# Overview of volume per atom, maximum zone-centre phonon frequency without LO shift and density for crystals that contain hafnium

I've put the volume per atom, maximum zone-centre phonon frequency without LO shift and density of 18 crystals that contain hafnium into the table below. The figures come from r2SCAN+rVV10 calculations run in VASP 6.6.1. Unlike the other values, the mean atomic mass does not depend on the calculations, only on the formula.

| crystal | structure | volume per atom (Å³) | mean atomic mass (u) | max. phonon at Γ, no LO shift (cm⁻¹) | density (g/cm³) |
|---|---|---|---|---|---|
| HfIN | R-3m | 20.559 | 106.5 | 622.9 | 8.6 |
| HfBrN | R-3m | 18.217 | 90.8 | 620.8 | 8.3 |
| HfC | rock salt | 12.387 | 95.3 | 426.8 | 12.8 |
| HfSnS4 | P-3m1 | 22.642 | 70.9 | 361.3 | 5.2 |
| HfS2 | CdI2 type | 22.243 | 80.9 | 337.3 | 6.0 |
| HfSnS4 | P2/m | 22.835 | 70.9 | 335.7 | 5.2 |
| HfPtSe2S2 | Pm | 21.963 | 99.3 | 331.7 | 7.5 |
| HfSiTe | P4/nmm | 22.125 | 111.4 | 330.5 | 8.4 |
| HfPtSe2S2 | P2/m | 22.387 | 99.3 | 328.2 | 7.4 |
| HfSeS | P-3m1 | 23.699 | 96.5 | 322.3 | 6.8 |
| HfSeS | C2/m | 23.901 | 96.5 | 314.7 | 6.7 |
| HfSeS | P2_1/m | 23.899 | 96.5 | 314.2 | 6.7 |
| HfSnSe2S2 | P2/m | 24.397 | 86.5 | 312.6 | 5.9 |
| Hf3Se5S | P3m1 | 24.696 | 106.9 | 306.7 | 7.2 |
| Hf2TeSe2S | P3m1 | 25.784 | 112.4 | 296.7 | 7.2 |
| ZrHf2Se6 | P-31m | 25.357 | 102.4 | 233.7 | 6.7 |
| HfSe2 | CdI2 type | 25.195 | 112.1 | 221.7 | 7.4 |
| HfPb | CsCl type | 22.894 | 192.8 | 119.8 | 14.0 |

HfIN has the highest maximum zone-centre phonon frequency without LO shift in the table, at 622.9 cm⁻¹, and HfPb the lowest, at 119.8 cm⁻¹. The table suggests that the maximum zone-centre phonon frequency without LO shift tends to be lower in crystals whose volume per atom is larger, at least as a rule. The trend breaks down for HfSnSe2S2 and HfPb. Although HfSnSe2S2 has the larger volume per atom of the two (24.397 Å³ and 22.894 Å³), its maximum zone-centre phonon frequency without LO shift is higher than that of HfPb (312.6 cm⁻¹ and 119.8 cm⁻¹). The same happens with HfSnS4 (P-3m1) and HfPtSe2S2 (Pm). HfSnS4 (P-3m1) has the larger volume per atom, at 22.642 Å³ compared with 21.963 Å³, and yet its maximum zone-centre phonon frequency without LO shift is higher, at 361.3 cm⁻¹ compared with 331.7 cm⁻¹ for HfPtSe2S2 (Pm). The volume per atom hardly differs between HfSnS4 (P2/m) (22.835 Å³) and HfPb (22.894 Å³), whereas the maximum zone-centre phonon frequency without LO shift does: 335.7 cm⁻¹ for HfSnS4 (P2/m), 119.8 cm⁻¹ for HfPb.